Consider the following 18 crystals that contain niobium. Their Poisson's ratio, Young's modulus and density were calculated using UPET at the PET-MAD-S 1.6 level, and the results are given in the table.

\begin{tabular}{lrrrr}
\hline
crystal & structure & Poisson's ratio & Young's modulus (GPa) & density (g/cm³) \\
\hline
Ta2NbN3 & P-6 & 0.24 & 417.6 & 11.961 \\
TaNbCN & Imm2 & 0.25 & 392.1 & 11.106 \\
Ti2NbMoC4 & P2/m & 0.24 & 384.1 & 6.591 \\
TaNbB2 & P4/mmm & 0.25 & 363.7 & 9.981 \\
NbWC & P4/nmm & 0.29 & 342.9 & 12.228 \\
TaNbC & P31m & 0.31 & 276.7 & 11.409 \\
TaNbO3 & Cm & 0.27 & 263.2 & 9.307 \\
Ta3NbAs2P2 & Cm & 0.24 & 258.3 & 10.617 \\
Ta3NbP4 & C2 & 0.25 & 248.3 & 9.995 \\
ZrNbN2 & P4/mmm & 0.32 & 247.2 & 7.662 \\
NbW2Mo3 & C2/m & 0.28 & 242.5 & 12.815 \\
ZrTi2NbSi8 & Amm2 & 0.22 & 223.6 & 4.683 \\
Nb6AlAs & Pm-3 & 0.30 & 166.9 & 7.934 \\
NbMo & Imma & 0.33 & 157.6 & 9.262 \\
Nb6SnPb & Pm-3 & 0.32 & 152.3 & 9.657 \\
TaNb & CsCl type & 0.40 & 73.0 & 12.491 \\
LuNb4AgO12 & P-1 & 0.34 & 54.7 & 4.511 \\
Nb7V & I4/mmm & 0.44 & 40.2 & 8.242 \\
\hline
\end{tabular}

The Poisson's ratio and the Young's modulus broadly move in opposite directions: the crystals with a higher Poisson's ratio are, for the most part, those with a lower Young's modulus. Compare NbWC with ZrTi2NbSi8. The Poisson's ratio of NbWC is higher (0.29 against 0.22), while its Young's modulus is higher (342.9 GPa against 223.6 GPa). Of all the crystals listed, Ta2NbN3 has the highest Young's modulus (417.6 GPa) and Nb7V the lowest (40.2 GPa).